## Computed change in volume per atom, maximum gap near the Fermi level and distance to the site's neighbours for a set of point defects in crystals that contain boron

This table collects the change in volume per atom, maximum gap near the Fermi level and distance to the site's neighbours of 12 point defects in crystals that contain boron. The values come from PBEsol calculations carried out in VASP.

```
crystal,crystal structure,defect,change in volume (%),max. gap near the Fermi level (eV),mean distance to neighbours (Å)
Ga5BAs6,Pmm2,"Sb-doped, cell of 24 atoms",2.064,0.2,2.57
Al2B3P5,Cm,"Hg-doped, cell of 30 atoms",4.609,0.6,2.43
HfCdB2O6,R-3,"Bi-doped, cell of 40 atoms",3.926,3.6,2.41
BAs,zinc blende,"In-doped, cell of 54 atoms",3.348,0.9,2.40
Al2GaBP4,Pmm2,"Si-doped, cell of 32 atoms",2.378,0.6,2.34
KZn2BCl2O3,R32,"Se-doped, cell of 36 atoms",1.139,3.0,2.33
B3AsP2,Pmm2,"Ge-doped, cell of 24 atoms",4.682,0.7,2.27
LuBO3,R-3c,16.7% Cl,10.494,2.6,2.26
B6AsP5,Cm,6.67% Si,0.404,0.9,2.01
SiB3,Imma,"S-doped, cell of 32 atoms",0.784,0.7,1.91
CsBC7,Amm2,14.3% P,12.705,0.3,1.70
In2B3N5,Imm2,10% C,0.603,1.4,1.70
```

Ge-doped B3AsP2 and LuBO3 with 16.7% Cl have nearly the same distance to the site's neighbours, 2.27 Å and 2.26 Å, but clearly different changes in volume per atom, 4.682 % and 10.494 %. Sorting by distance to the site's neighbours gives no consistent order in change in volume per atom.